**Crystals with the hcp structure and their calculated longitudinal speed of sound, Poisson's ratio, elastic constant C13 and product of resistivity and mean free path**

The values in the table come from PBE calculations in VASP and give the longitudinal speed of sound, Poisson's ratio, elastic constant C13 and product of resistivity and mean free path of 9 crystals with the hcp structure.

```
crystal	longitudinal speed of sound (km/s)	Poisson's ratio	C13 (GPa)	resistivity × mean free path (×10⁻¹⁶ Ω m²)
Ir	4.968	0.317	234.1	3.9
Ru	6.902	0.238	167.6	4.7
Tc	6.594	0.298	187.7	4.9
Os	5.836	0.237	226.3	5.6
Sc	5.654	0.254	28.2	9.0
Li	5.914	0.354	4.8	9.7
Tl	1.758	0.403	21.0	11.7
Zr	4.638	0.338	66.0	13.7
Hf	3.710	0.283	68.6	13.8
```

Crystals with a larger product of resistivity and mean free path tend to have a lower longitudinal speed of sound, though the relation is not strict. Li and Ir go against this tendency: Li has the larger product of resistivity and mean free path (9.7 ×10⁻¹⁶ Ω m² against 3.9 ×10⁻¹⁶ Ω m²), yet its longitudinal speed of sound is higher (5.914 km/s against 4.968 km/s). The product of resistivity and mean free path is largest for Hf, at 13.8 ×10⁻¹⁶ Ω m², and smallest for Ir, at 3.9 ×10⁻¹⁶ Ω m².